### Computed band gaps, crystals that contain antimony

The table below lists the band gaps of 20 crystals that contain antimony, which I calculated with HSE06 in the unnamed plane-wave code. I did not relax the structures with the method used for these numbers. They were relaxed with r2SCAN first. Unlike the other columns, the mean atomic mass follows directly from the formula.

```
crystal,structure,band gap (eV),mean atomic mass (u)
Sn3Sb,I-42d,0.00,119
ZnSiSbAs,I2_12_12_1,1.05,73
Li3Sb,I4/mmm,1.18,36
Ga2SbAs,Cm,0.47,84
Sr2MgCd3Bi2Sb2,Cm,0.57,120
GaSb,wurtzite,0.71,96
ZnSiSb2,I-42d,1.16,84
ZnSnSb2,I-42d,0.49,107
Sr2Mg3CdBi2Sb2,Cm,1.21,102
InSb,wurtzite,0.26,118
AlIn2Sb3,Imm2,0.91,104
InSb,zinc blende,0.25,118
Zn2Si2SbAs3,C2,1.39,67
SrMg2BiSb,P3m1,1.38,93
GeSb2Te4,I-4m2,0.00,118
SrMgCdBiSb,P3m1,0.84,111
Ga4SbAs3,Cm,0.51,78
Zn2Si2Sb3As,C2,1.13,78
Li9Sb2As,Immm,1.29,32
Ga2In2Sb3As,R3m,0.00,101
```

Sorting by mean atomic mass roughly reverses the order by band gap, since higher mean atomic masses tend to come with smaller band gaps. One pair that does not fit is Sr2MgCd3Bi2Sb2 (mean atomic mass 120 u, band gap 0.57 eV) and Ga2In2Sb3As (mean atomic mass 101 u, band gap 0.00 eV). The mean atomic mass of Sr2MgCd3Bi2Sb2 is higher, and still its band gap is larger. I see the same break in the pattern for Sr2Mg3CdBi2Sb2 compared with Ga4SbAs3. Sr2Mg3CdBi2Sb2 has a higher mean atomic mass, 102 u to 78 u, while its band gap (1.21 eV) is larger than that of Ga4SbAs3 (0.51 eV). Averaged over the 4 crystals that contain silicon, the band gap is 1.18 eV. For the rest it is 0.63 eV.

Whether every crystal here can actually be made is not something these calculations show. Some are only known on paper.